# On the band gap, ionisation energy and electron affinity of sheets that contain oxygen

Listed below are the band gap, ionisation energy and electron affinity of 8 sheets that contain oxygen, each of them calculated at the PBE+D3 level with GPAW 26.7.0. Before these calculations were carried out, the crystal structures had been relaxed with a different method, PBE+D3(BJ).

| crystal | form | band gap (eV) | ionisation energy (eV) | electron affinity (eV) |
|---|---|---|---|---|
| SnPbO2 | 4 layers | 0.8 | 3.43 | 2.66 |
| MgZnH4O4 | 3 layers | 2.9 | 3.85 | 0.93 |
| SnO | 3 layers | 0.4 | 4.11 | 3.67 |
| Li2TeO3 | 2 layers | 3.3 | 5.40 | 2.07 |
| As2O3 | 2 layers | 3.9 | 5.67 | 1.72 |
| AlHO2 | 3 layers | 4.5 | 5.73 | 1.23 |
| Hg2SiO4 | single layer | 2.8 | 6.62 | 3.82 |
| CuAuO4F2 | 2 layers | 1.0 | 6.99 | 5.97 |

Looking across the table, the band gap is mostly smaller where the electron affinity is larger, even if this does not hold for every pair of crystals. The comparison between As2O3 and MgZnH4O4 does not fit this picture. The electron affinity of As2O3 is 1.72 eV, larger than the 0.93 eV of MgZnH4O4, but the band gap of As2O3 is larger, at 3.9 eV compared with 2.9 eV. Of all the crystals listed, AlHO2 shows the largest band gap (4.5 eV), while the smallest band gap belongs to SnO (0.4 eV).